For 6 sheets that contain selenium, the electron affinity and ionisation energy were calculated with LDA, using CP2K 2026.2, and the results are collected in the following table. The geometries were not optimised in this step, having previously been relaxed with PBEsol.

\begin{tabular}{lrr}
\hline
crystal & electron affinity (eV) & ionisation energy (eV) \\
\hline
Sb2Se3 & 4.6 & 5.3 \\
MnGeP2Se6 & 4.5 & 5.1 \\
Sb2SeS2 & 4.5 & 5.3 \\
Al6Se5S & 4.0 & 6.0 \\
GaSe & 4.0 & 5.9 \\
Al2TeSe & 3.9 & 5.7 \\
\hline
\end{tabular}

A higher ionisation energy is, for the most part, accompanied by a smaller electron affinity. Sb2Se3 departs from this trend. Its ionisation energy is higher than that of MnGeP2Se6 (5.3 eV against 5.1 eV), yet its electron affinity is larger (4.6 eV against 4.5 eV). Sb2Se3 stands at the upper end of the range, with an electron affinity of 4.6 eV, and Al2TeSe at the lower end, with 3.9 eV.